This table gives calculated substitution energy, distance to the site's neighbours and change in volume per atom for 16 point defects in crystals that contain tellurium. All values come from PET-OMAD-S calculations that we run in UPET.

```
crystal	crystal structure	defect	substitution energy (eV)	mean distance to neighbours (Å)	change in volume (%)
IrTeSe	R3	P-doped, cell of 24 atoms	-0.701	2.456	-2.460
NbAu3Te4	P-43m	As-doped, cell of 32 atoms	0.371	2.514	-0.992
HgCdTe2	P-4m2	As-doped, cell of 32 atoms	0.893	2.570	-1.528
Ta2Ag2Te3S3	Amm2	Cd-doped, cell of 30 atoms	-0.244	2.622	0.683
ReMoTe2S2	Imm2	As-doped, cell of 24 atoms	0.670	2.629	-0.837
MgHg4Te5	I-4m2	Ga-doped, cell of 30 atoms	-0.222	2.658	-0.676
InCuTe2	I-42d	Al-doped, cell of 32 atoms	-0.209	2.663	-1.222
KAlTe2	I4/mcm	Ge-doped, −2% biaxial strain in the (001) plane, cell of 32 atoms	1.361	2.680	-0.055
ZnTe	wurtzite	Au-doped, cell of 36 atoms	1.236	2.685	0.370
Cd4Te3Se	Pm	In-doped, cell of 32 atoms	0.422	2.754	0.652
ZnCu2GeTe4	I-4	In-doped, cell of 32 atoms	0.396	2.799	2.009
CdTe	zinc blende	Cl-doped, cell of 32 atoms	-0.268	2.850	-0.328
Li2Cu2TeSe	P4mm	Br-doped, cell of 24 atoms	-0.014	2.892	0.325
Ag2SiTe3	Cmc2_1	Pb-doped, cell of 36 atoms	0.178	3.147	0.481
SnPbTeSe	R3m	Br-doped, cell of 28 atoms	-0.598	3.253	0.323
Lu8Te	P-62m	La-doped, cell of 27 atoms	-0.070	3.478	1.221
```

The distance to the site's neighbours and the change in volume per atom mostly rise together: a larger distance to the site's neighbours usually comes with a larger change in volume per atom. The trend breaks for Cl-doped CdTe and Cd-doped Ta2Ag2Te3S3. Although the distance to the site's neighbours of Cl-doped CdTe is larger (2.850 Å, compared with 2.622 Å for Cd-doped Ta2Ag2Te3S3), the change in volume per atom of Cl-doped CdTe is smaller (-0.328 %, compared with 0.683 %). At 2.009 %, the change in volume per atom of In-doped ZnCu2GeTe4 is the largest change in volume per atom in the table. The smallest change in volume per atom belongs to P-doped IrTeSe, with -2.460 %. All defects here are neutral. Their energies refer to atoms exchanged with the pure elements.